# Results for crystals of four elements: effective electron mass and effective hole mass

The table below lists the effective electron mass and effective hole mass of 9 crystals of four elements, calculated with PBE in ABINIT. The mean atomic mass is not a result of the calculations. It follows directly from the formula.

| crystal | structure | electron mass (mₑ) | mean atomic mass (u) | hole mass (mₑ) |
|---|---|---|---|---|
| Al3SbAsP | P3m1 | 0.15 | 51.43 | 0.24 |
| ScZnInO4 | R3m | 0.26 | 41.31 | 2.00 |
| ZrHfTi2O8 | P-1 | 1.03 | 41.12 | 2.84 |
| SiGeSn2O8 | Pm | 0.22 | 38.84 | 1.63 |
| Li2TaNbO6 | R-3 | 0.63 | 38.37 | 1.78 |
| ZrTiGe2O6 | P4mm | 0.45 | 38.03 | 0.72 |
| Al3Ga4InN8 | Cm | 0.20 | 36.67 | 0.66 |
| ScAlGa2N4 | P3m1 | 0.23 | 33.43 | 0.58 |
| KAlGeO4 | P6_3 | 0.46 | 28.96 | 2.38 |

Al3SbAsP shows the smallest effective hole mass (0.24 mₑ), and ZrHfTi2O8 the largest (2.84 mₑ). There is a general tendency for the effective electron mass to be larger in crystals whose effective hole mass is larger, with some departures. One departure from the trend: ScZnInO4 has a larger effective hole mass than Li2TaNbO6 (2.00 mₑ versus 1.78 mₑ), while its effective electron mass is smaller (0.26 mₑ versus 0.63 mₑ). Averaged over the 6 crystals that contain oxygen, the effective hole mass is 1.89 mₑ. For the rest of the table the mean is 0.49 mₑ.